## Crystals that contain gallium: effective electron mass, effective hole mass and minimum direct gap

For each of 10 crystals that contain gallium, the table gives the effective electron mass, effective hole mass and minimum direct gap as calculated with LDA in GPAW. Each structure had first been relaxed with PBE+D3(BJ).

```
crystal     structure  electron mass (mₑ)  hole mass (mₑ)  minimum direct gap (eV)
AlGaB2N4        P-6m2                 0.7             0.5                     2.54
Ga2TeSe            Cm                 0.1             0.1                     0.35
GaB3P2N2         Pmm2                 0.5             0.3                     1.12
GaInS2            R3m                 0.1             0.3                     0.72
GaAuBr4          C2/m                 0.5             2.8                     1.54
Ga3InSe4           Cm                 0.1             0.1                     0.36
Ga5InTe6           Cm                 0.1             0.2                     0.59
GaAgBr4          C2/m                 0.3             1.0                     1.02
GaInS2           P3m1                 0.1             0.2                     0.71
AlGa2InSe4       P3m1                 0.1             0.2                     0.67
```

The largest minimum direct gap belongs to AlGaB2N4 and the smallest minimum direct gap to Ga2TeSe. On the whole, the minimum direct gap rises with the effective hole mass. GaAuBr4 and AlGaB2N4 run against this: GaAuBr4 has the larger effective hole mass (2.8 mₑ against 0.5 mₑ), yet its minimum direct gap is smaller, 1.54 eV against 2.54 eV. Splitting the table, the 3 crystals that contain selenium give a mean minimum direct gap of 0.46 eV, and the rest give 1.18 eV.